# Tungsten-doped crystals: calculated change in volume per atom, distance to the site's neighbours and substitution energy

Using Quantum ESPRESSO with PBEsol, we computed the change in volume per atom, distance to the site's neighbours and substitution energy of 14 tungsten-doped crystals, and the table reports the results.

| crystal | crystal structure | defect | change in volume (%) | mean distance to neighbours (Å) | substitution energy (eV) |
|---|---|---|---|---|---|
| LiIO3 | P6_3 | W-doped, cell of 30 atoms | -4.3 | 1.8055 | -3.87 |
| MgNb2O6 | P-42_1m | W-doped, cell of 36 atoms | -0.2 | 1.9474 | 2.69 |
| TaAlO4 | Cmmm | W-doped, cell of 24 atoms | -0.9 | 1.9645 | 2.87 |
| Zr3O | P6_322 | W-doped, cell of 24 atoms | -1.8 | 2.1684 | 1.89 |
| TiMoCN | P3m1 | W-doped, cell of 36 atoms | 0.1 | 2.1724 | 0.12 |
| HfTi2N3 | P-3m1 | W-doped, cell of 24 atoms | -1.4 | 2.1956 | 3.39 |
| Hf2TiCN2 | I4mm | W-doped, cell of 30 atoms | 0.2 | 2.2384 | 3.06 |
| TiB2 | P6/mmm | W-doped, cell of 24 atoms | 0.0 | 2.3697 | 2.16 |
| TaB2 | P6/mmm | W-doped, cell of 24 atoms | -0.5 | 2.4148 | 1.74 |
| MnAlFe2 | Heusler | W-doped, cell of 32 atoms | 1.6 | 2.4585 | -0.38 |
| AlRu2Mo | Heusler | W-doped, cell of 32 atoms | 0.1 | 2.6105 | -0.07 |
| ZrAl3 | I4/mmm | W-doped, cell of 32 atoms | -1.9 | 2.8360 | 2.17 |
| TiMo3 | Pm-3n | W-doped, cell of 32 atoms | 0.1 | 2.8967 | 0.10 |
| TaCd3 | P4/mmm | W-doped, +0.5% biaxial strain in the (001) plane, cell of 32 atoms | -0.4 | 2.9675 | 1.09 |

The distance to the site's neighbours does not follow the substitution energy in any evident way here. Among these crystals, W-doped HfTi2N3 has the highest substitution energy, 3.39 eV, and W-doped LiIO3 the lowest, -3.87 eV.